For 8 crystals that contain sulfur, the band gaps were calculated with PBE, using CP2K, and are collected in the table below. The crystal structures were relaxed beforehand with LDA. The mean atomic mass is not a result of the calculations. It follows directly from the chemical formula.

\begin{tabular}{lrrr}
\hline
crystal & structure & band gap (eV) & mean atomic mass (u) \\
\hline
TiVPb2S6 & Pmm2 & 0.00 & 70.6 \\
AgMo3S3 & P6\_3/m & 0.00 & 70.3 \\
Mg3Cd5S8 & Pm & 1.84 & 55.7 \\
Sc2GeTeS3 & Imm2 & 0.00 & 55.2 \\
ZrSiS & P4/nmm & 0.00 & 50.5 \\
Sc2SeS2 & I-4m2 & 0.28 & 46.6 \\
Mg3Zn4CdS8 & Pm & 2.23 & 44.0 \\
MgZn2S3 & Cm & 2.51 & 41.9 \\
\hline
\end{tabular}

Mg3Cd5S8 and Sc2GeTeS3 have nearly the same mean atomic mass (55.7 u and 55.2 u), but clearly different values of band gap: 1.84 eV and 0.00 eV. As a tendency, a higher mean atomic mass goes with a smaller band gap. A few crystals may depart from it. An exception can be seen in Mg3Cd5S8 and ZrSiS. With a mean atomic mass of 55.7 u against 50.5 u, Mg3Cd5S8 has the higher mean atomic mass, and still its band gap is larger: 1.84 eV against 0.00 eV for ZrSiS. A mean band gap of 2.19 eV is found for the 3 crystals that contain magnesium, against 0.06 eV for the remaining ones.

With PBE, calculated band gaps tend to come out smaller than measured values. Whether every crystal here can be made is not something these calculations answer, and some exist only on paper.